**Calculated volume per atom, density and density of states near the Fermi level of crystals that contain palladium**

We report here the volume per atom, density and density of states near the Fermi level of 7 crystals that contain palladium, each calculated with MS-PBEl in VASP.

```
crystal           volume per atom (Å³)  density (g/cm³)  DOS within 0.2 eV of the Fermi level (states/eV per atom)
AlPd4 (I4/m)                     14.50            10.37                                                        0.6
PdRu (P-3m1)                     14.09            12.23                                                        1.3
Pd3Si2 (P-3m1)                   14.86             8.39                                                        0.5
Au3Pd (Pmm2)                     16.45            17.60                                                        0.3
In4AuPd (P4/mmm)                 22.57             9.35                                                        0.3
In4CoPd (P4/mmm)                 20.57             8.40                                                        0.6
In4NiPd (P4/mmm)                 20.68             8.36                                                        0.4
```

There is a clear tendency for the density of states near the Fermi level to be lower in crystals whose volume per atom is larger. One departure from this trend involves In4CoPd and Pd3Si2: although the volume per atom of In4CoPd is larger (20.57 Å³ versus 14.86 Å³), its density of states near the Fermi level, 0.6 states/eV per atom, is higher than that of Pd3Si2, 0.5 states/eV per atom. The volume per atom ranges from 14.09 Å³ for PdRu to 22.57 Å³ for In4AuPd. A mean volume per atom of 21.27 Å³ is found for the 3 crystals that contain indium, and one of 14.97 Å³ for all others.